Calculated values: effective electron mass and band gap of crystals that contain oxygen

For 10 crystals that contain oxygen, the effective electron mass and band gap given below were calculated with RPBE using SIESTA. The calculations start from structures that had already been relaxed with PBEsol. Mean atomic masses in the table follow from the formulas and are not outputs of the calculations.

<table>
<tr><th>crystal</th><th>structure</th><th>electron mass (mₑ)</th><th>band gap (eV)</th><th>mean atomic mass (u)</th></tr>
<tr><td>KBi4IO6</td><td>P6/mmm</td><td>0.320</td><td>2.04</td><td>91.5</td></tr>
<tr><td>Mg2SiSnO6</td><td>R3</td><td>0.383</td><td>3.65</td><td>29.1</td></tr>
<tr><td>SrHfO3</td><td>Pnma</td><td>0.598</td><td>4.31</td><td>62.8</td></tr>
<tr><td>ScBiO3</td><td>R3c</td><td>0.725</td><td>3.18</td><td>60.4</td></tr>
<tr><td>Y2O3</td><td>P-3m1</td><td>0.807</td><td>4.30</td><td>45.2</td></tr>
<tr><td>Zr3Hf2O10</td><td>R-3m</td><td>0.894</td><td>3.47</td><td>52.7</td></tr>
<tr><td>Si3SnO8</td><td>P3</td><td>1.047</td><td>3.61</td><td>27.6</td></tr>
<tr><td>BaTiAl2O6</td><td>R32</td><td>1.086</td><td>1.60</td><td>33.5</td></tr>
<tr><td>TiNi4SiO8</td><td>F-43m</td><td>1.884</td><td>1.04</td><td>31.3</td></tr>
<tr><td>ScAlO3</td><td>R3c</td><td>3.229</td><td>4.77</td><td>24.0</td></tr>
</table>

A higher mean atomic mass tends to go with a smaller effective electron mass, although not in every case. Take Zr3Hf2O10 and Mg2SiSnO6. The mean atomic mass of Zr3Hf2O10 is higher, 52.7 u against 29.1 u, but its effective electron mass, 0.894 mₑ, is larger than that of Mg2SiSnO6, 0.383 mₑ. Of all entries, the largest effective electron mass belongs to ScAlO3 (3.229 mₑ) and the smallest effective electron mass to KBi4IO6 (0.320 mₑ).